This table covers 8 crystals of space group R-3m. Their band gap and effective electron mass come from TPSS calculations run in VASP 6.6.1. Structures come from a prior relaxation with r2SCAN. The mean atomic mass comes from the chemical formula, not from the calculations.

```
crystal  band gap (eV)  mean atomic mass (u)  electron mass (mₑ)
HfTiO4            1.65                  48.4                 1.0
ZrHfO4            3.58                  55.6                 0.9
HfSiO4            1.84                  45.1                 0.8
LiTaN2            1.41                  54.0                 0.7
HfSnO4            2.49                  60.2                 0.3
NaTaN2            1.05                  58.0                 0.3
TaAgN2            0.85                  79.2                 0.3
CdPbSe2           0.43                 119.4                 0.2
```

Where the mean atomic mass is higher, the effective electron mass is usually smaller. HfTiO4 and HfSiO4 run against this tendency: HfTiO4 has the higher mean atomic mass (48.4 u against 45.1 u), yet its effective electron mass is larger, 1.0 mₑ against 0.8 mₑ.